## Table of volume per atom and formation energy for crystals that contain bismuth

The following values of volume per atom and formation energy were obtained from rev-vdW-DF2 calculations in CP2K for 13 crystals that contain bismuth. The mean atomic mass follows from the chemical formula alone and is not a result of the calculations.

```
crystal             mean atomic mass (u)  volume per atom (Å³)  formation energy (eV/atom)
SrBiS2F (P4/nmm)                   75.94                23.361                       -1.94
BaBiS2F (P4/nmm)                   85.89                25.430                       -1.92
Ba2VBiN4 (P4mm)                    73.83                18.369                       -0.53
GeBi3SbS7 (P3m1)                   87.15                25.060                       -0.43
Bi8S9 (R-3m)                      115.32                27.627                       -0.38
GeBi3SbSe7 (P3m1)                 114.51                28.059                       -0.35
Bi8Te9 (R-3m)                     165.90                36.189                       -0.20
BiSbTe3 (R3m)                     142.71                34.997                       -0.17
GeBi2Te2Se2 (Imm2)                129.10                32.421                       -0.12
GeBi2Te4 (I-4m2)                  143.00                34.623                       -0.07
GeBi2Te3Se (R3m)                  136.05                31.501                       -0.04
AuBiSe2 (P3m1)                    140.97                29.923                        0.03
RuBi2 (Pnnm)                      173.01                25.245                        0.21
```

Of all crystals listed, RuBi2 has the highest formation energy (0.21 eV/atom), while SrBiS2F has the lowest (-1.94 eV/atom). Crystals with a higher formation energy tend to have a higher mean atomic mass as well. An exception is found in GeBi2Te3Se and Bi8Te9: although the formation energy of GeBi2Te3Se is higher (-0.04 eV/atom against -0.20 eV/atom), its mean atomic mass is lower than that of Bi8Te9 (136.05 u against 165.90 u). Similarly, AuBiSe2 and GeBi2Te4 do not conform. The formation energy of AuBiSe2, 0.03 eV/atom, is higher than the -0.07 eV/atom of GeBi2Te4. Even so, the mean atomic mass of AuBiSe2 (140.97 u) is lower than that of GeBi2Te4 (143.00 u). The mean formation energy is -1.17 eV/atom for the 4 crystals that contain sulfur and -0.14 eV/atom for the others.